This table covers 10 films that contain nickel. For each it gives surface energy and mean nearest-neighbour distance, as calculated with EAM using LAMMPS 22 Jul 2025.

```
crystal,crystal structure,film,surface energy (J/m²),mean nearest-neighbour distance (Å)
AlNi(001),P2_13,11.6 Å,1.820,2.40
FeNi(110),P4/nmm,3.5 Å,1.856,2.43
FeNi3(100),I4/mmm,5.2 Å,1.820,2.44
FeCoNi(11-20),P3m1,3.8 Å,2.055,2.44
Ni2Cu3(100),C2/m,10.8 Å,2.805,2.49
FeNi2Pt(110),Imma,4.2 Å,2.166,2.49
CoNiCu(100),C2/m,18.3 Å,1.915,2.50
CoNiPt(100),Imm2,4.0 Å,2.683,2.51
Ta2Ni(101),I4/mcm,9.4 Å,2.289,2.54
NiPd3(001),C2/c,4.4 Å,1.525,2.59
```

The mean nearest-neighbour distance ranges from 2.40 Å for AlNi(001) to 2.59 Å for NiPd3(001). No clear link between surface energy and mean nearest-neighbour distance appears in these data.